For 9 crystals of space group P3m1, we calculated the elastic constant C11 and elastic constant C12 with GFN1-xTB, using tblite, and collect the results here. Mean atomic masses come from the chemical formulas, not from the calculations.

```
crystal     C11 (GPa)  C12 (GPa)  mean atomic mass (u)
AlIn5As2P4      94.76       50.8                  72.9
Ga2InP3        120.41       46.6                  57.9
Al3AsP2        123.44       46.5                  36.3
NbWMo2S8       154.62       40.5                  60.4
SiGe3C2        159.76       74.2                  45.0
HfSi3C4        314.10      102.1                  38.8
ZrSi3C4        323.60      104.4                  27.9
TiSi3C4        355.81      132.0                  22.5
TiSi4C5        368.34      128.9                  22.0
```

Crystals with a higher elastic constant C11 tend to have a higher elastic constant C12 as well. Compare NbWMo2S8 and AlIn5As2P4: NbWMo2S8 has the higher elastic constant C11, 154.62 GPa against 94.76 GPa, yet its elastic constant C12 of 40.5 GPa is lower than the 50.8 GPa found for AlIn5As2P4.

Taken as a group, the 5 crystals that contain carbon have a mean elastic constant C12 of 108.3 GPa, while the others have one of 46.1 GPa. In the series TiSi3C4 132.0 GPa, ZrSi3C4 104.4 GPa, HfSi3C4 102.1 GPa, each step down the group brings a drop in elastic constant C12. In this set, the elastic constant C12 is highest for TiSi3C4 (132.0 GPa) and lowest for NbWMo2S8 (40.5 GPa).